### Results for crystals of three elements: effective hole mass, minimum direct gap and effective electron mass

Below you will find effective hole mass, minimum direct gap and effective electron mass of 12 crystals of three elements. The numbers come from MS0 calculations run in VASP 6.6.1.

```
crystal      structure  hole mass (mₑ)  minimum direct gap (eV)  electron mass (mₑ)
ScGaO3            R-3c           1.241                      4.3               1.420
WMoSe6            P4/n           1.874                      0.8               0.950
TiInAu    half-Heusler           0.904                      1.0               0.675
LiScO2        P6_3/mmc           1.205                      4.4               0.587
GeSiC2            P3m1           0.549                      3.8               0.393
LuGaO3            R-3c           1.484                      4.3               0.379
HfInAu    half-Heusler           0.517                      1.0               0.367
Mg3Zn2O5          R-3m           1.117                      3.4               0.311
Si5GeSn2          Cmm2           0.185                      0.6               0.293
TiIrAs    half-Heusler           0.375                      0.8               0.199
Zn2HgS3            R3m           0.406                      1.1               0.140
In3AsP2           Imm2           0.118                      0.6               0.046
```

The effective hole mass is largest for WMoSe6, at 1.874 mₑ, and smallest for In3AsP2, at 0.118 mₑ. Sorting by effective hole mass mostly sorts by effective electron mass as well: crystals with a larger effective hole mass generally show a larger effective electron mass. LuGaO3 goes against this: its effective hole mass is larger than that of TiInAu (1.484 mₑ against 0.904 mₑ), yet its effective electron mass is smaller (0.379 mₑ against 0.675 mₑ). Taking the 4 crystals that contain oxygen as one group, their mean effective hole mass is 1.262 mₑ, while the rest of the table averages 0.616 mₑ.